Defect formation energy, density of states near the Fermi level and maximum shift of a host atom of oxygen interstitials

For 8 oxygen interstitials, we collect here the defect formation energy, density of states near the Fermi level and maximum shift of a host atom as obtained from LDA calculations carried out in the unnamed code.

```
crystal,crystal structure,defect,defect formation energy (eV),DOS within 0.4 eV of the Fermi level (states/eV per atom),max. shift of a host atom (Å)
Ti5Al2C3,R-3m,"O interstitial, cell of 41 atoms",-4.39,0.340,0.12
SrMg2,P6_3/mmc,"O interstitial, cell of 37 atoms",-5.14,0.675,0.14
Fe2Co3Ni3,P-4m2,"O interstitial, cell of 33 atoms",-0.34,1.030,0.16
Ba2IrO4,I4/mmm,"O interstitial, cell of 36 atoms",0.65,0.547,0.31
MoN,P6_3mc,"O interstitial, cell of 49 atoms",3.17,0.386,0.35
TiVO4,Cmmm,"O interstitial, cell of 25 atoms",0.49,0.253,0.43
W3Mo5N8,Pm,"O interstitial, cell of 33 atoms",2.57,0.374,0.54
CoO,R-3m,"O interstitial, cell of 29 atoms",0.68,0.761,0.70
```

A higher defect formation energy generally goes along with a larger maximum shift of a host atom in this set. Among the departures from this tendency is the O interstitial in MoN. Its defect formation energy of 3.17 eV exceeds the 0.68 eV of the O interstitial in CoO, whereas its maximum shift of a host atom (0.35 Å) is smaller than the 0.70 Å found for the O interstitial in CoO. For the 3 entries that contain oxygen, the mean maximum shift of a host atom comes to 0.48 Å. The other entries average 0.26 Å. The defect energies are for neutral defects, with atoms exchanged with the pure elements.